Data on density, density of states near the Fermi level, volume per atom and formation energy for crystals of space group P-6m2

This table gives the density, density of states near the Fermi level, volume per atom and formation energy of 8 crystals of space group P-6m2. Every value was computed with r2SCAN+D3(BJ) using GPAW.

\begin{tabular}{lrrrr}
\hline
crystal & density (g/cm³) & DOS within 0.2 eV of the Fermi level (states/eV per atom) & volume per atom (Å³) & formation energy (eV/atom) \\
\hline
NbInTe2Se2 & 6.749 & 1.14 & 25.459 & -0.37 \\
NbTlTe2Se2 & 7.672 & 1.09 & 25.627 & -0.17 \\
NbTeS & 6.162 & 1.09 & 22.686 & -0.86 \\
NbGaTe2Se2 & 6.675 & 1.09 & 23.874 & -0.32 \\
NbAlTe2Se2 & 6.157 & 1.07 & 23.961 & -0.48 \\
TaTeS & 8.275 & 1.00 & 22.783 & -0.79 \\
YNbTe2Se2 & 6.036 & 0.90 & 27.280 & -0.94 \\
ReTeS & 9.116 & 0.80 & 21.002 & -0.10 \\
\hline
\end{tabular}

Across the table, formation energy mostly increases along with density, so a higher density tends to mean a higher formation energy. Consider TaTeS and NbGaTe2Se2. Although the density of TaTeS is higher (8.275 g/cm³ against 6.675 g/cm³), its formation energy is lower: -0.79 eV/atom against -0.32 eV/atom.